**Crystals of space group P4/mmm: calculated mean nearest-neighbour distance and density**

For 10 crystals of space group P4/mmm, the mean nearest-neighbour distance and density were calculated with revPBE+D3(BJ) in CP2K 2026.2 and are given in the table. The mean atomic mass is given by the composition and needs no calculation.

| crystal | mean atomic mass (u) | mean nearest-neighbour distance (Å) | density (g/cm³) |
|---|---|---|---|
| CsPbI2Br | 135 | 3.3282 | 4.7 |
| Rb2SnPbI6 | 126 | 3.3701 | 4.3 |
| AgBiSe2 | 119 | 2.8409 | 8.2 |
| Rb2SnPbBr6 | 98 | 3.1634 | 4.0 |
| Cs2LiInBr6 | 87 | 2.9023 | 4.2 |
| MgPbS2 | 74 | 2.8054 | 5.5 |
| Rb2SnPbCl6 | 71 | 3.0216 | 3.3 |
| SrCa | 64 | 4.0263 | 2.3 |
| GaAlN2 | 31 | 2.0613 | 5.9 |
| MgZnO2 | 30 | 2.1306 | 5.2 |

As a tendency, the mean nearest-neighbour distance and the density move in opposite directions. An exception appears when Rb2SnPbI6 is compared with Rb2SnPbCl6. With a mean nearest-neighbour distance of 3.3701 Å against 3.0216 Å, Rb2SnPbI6 has the larger mean nearest-neighbour distance, while its density (4.3 g/cm³) is higher than that of Rb2SnPbCl6 (3.3 g/cm³).

CsPbI2Br and Cs2LiInBr6 also depart from the tendency. Although CsPbI2Br has the larger mean nearest-neighbour distance of the two (3.3282 Å against 2.9023 Å), its density of 4.7 g/cm³ is higher than the 4.2 g/cm³ found for Cs2LiInBr6. Down the group, Rb2SnPbCl6 3.0216 Å, Rb2SnPbBr6 3.1634 Å, Rb2SnPbI6 3.3701 Å, the mean nearest-neighbour distance increases at every step. The mean nearest-neighbour distance is almost equal for AgBiSe2 and MgPbS2, at 2.8409 Å and 2.8054 Å. Their densities differ clearly, at 8.2 g/cm³ and 5.5 g/cm³.